Table of minimum direct gap, electron affinity and ionisation energy for films that contain tellurium

For 12 films that contain tellurium, the minimum direct gap, electron affinity and ionisation energy were calculated with LDA using PySCF 2.15.1, and the results are given below. The crystal structures used here had been relaxed beforehand with PBE.

| crystal | crystal structure | film | minimum direct gap (eV) | electron affinity (eV) | ionisation energy (eV) |
|---|---|---|---|---|---|
| CdSnTe2(11-20) | R-3m | 4.4 Å | 1.274 | 4.396 | 5.167 |
| Ge2SnTe3(010) | Cm | 6.5 Å | 0.727 | 4.590 | 5.141 |
| Ge2SnTe2S(010) | Cm | 4.2 Å | 1.149 | 4.093 | 5.095 |
| CdTe(110) | zinc blende | 11.7 Å | 1.209 | 4.222 | 5.431 |
| Pb3Te2Se(10-10) | P-3m1 | 7.9 Å | 0.604 | 4.394 | 4.942 |
| Hg2TeSe(11-20) | P3m1 | 9.1 Å | 0.748 | 4.719 | 5.462 |
| Li2Te(111) | – | 11 Å, Li at the surface | 2.990 | 1.894 | 4.884 |
| Pb2TeS(11-20) | R-3m | 8.9 Å | 1.206 | 3.915 | 5.019 |
| PbTe(001) | rock salt | 13.1 Å | 1.037 | 3.962 | 4.992 |
| Li4In2Te3(111) | – | 11 Å, In at the surface | 1.845 | 2.989 | 4.607 |
| TlMo3Te3(0001) | P6_3/m | 9.2 Å | 0.197 | 4.591 | 4.788 |
| GeSn4Te4Se(11-20) | R3m | 8.8 Å | 0.758 | 4.291 | 4.936 |

Crystals with a larger electron affinity tend to have a smaller minimum direct gap. An exception to this tendency is CdSnTe2(11-20): its electron affinity is larger than that of PbTe(001) (4.396 eV against 3.962 eV), yet its minimum direct gap is larger (1.274 eV against 1.037 eV). The largest minimum direct gap in the table is found for Li2Te(111) (2.990 eV), the smallest for TlMo3Te3(0001) (0.197 eV).